For 13 crystals that contain oxygen, I calculated the band gaps with r2SCAN in GPAW, and the results are in the table below. As for the mean atomic mass, that is taken from the formula rather than calculated.

| crystal | mean atomic mass (u) | band gap (eV) |
|---|---|---|
| Sr2HfNbO6 (I4/m) | 54 | 0.000 |
| Mg2SiO4 (Pnma) | 20 | 5.751 |
| Sr2LaHfO6 (Fm-3m) | 59 | 0.000 |
| Ta3VO10 (Amm2) | 54 | 2.297 |
| BaCu2O2 (I4/mmm) | 59 | 0.000 |
| CaZrO3 (I4/mcm) | 36 | 4.310 |
| BaSrNiWO6 (F-43m) | 56 | 2.688 |
| Na4GeO3 (Cc) | 27 | 2.266 |
| TiPbTeO2 (P4/mmm) | 83 | 0.000 |
| ZrHfNb2O8 (Amm2) | 49 | 0.000 |
| Hf2N2O (P2_1/m) | 80 | 1.636 |
| Zr2HfSiO8 (Pm) | 43 | 3.377 |
| AlHgO2 (R-3m) | 65 | 0.000 |

Broadly speaking, a crystal with a higher mean atomic mass has a smaller band gap, but the pattern is not strict. Hf2N2O doesn't follow this. Its mean atomic mass is higher than that of Sr2HfNbO6 (80 u against 54 u), yet its band gap, 1.636 eV, is larger than the 0.000 eV of Sr2HfNbO6.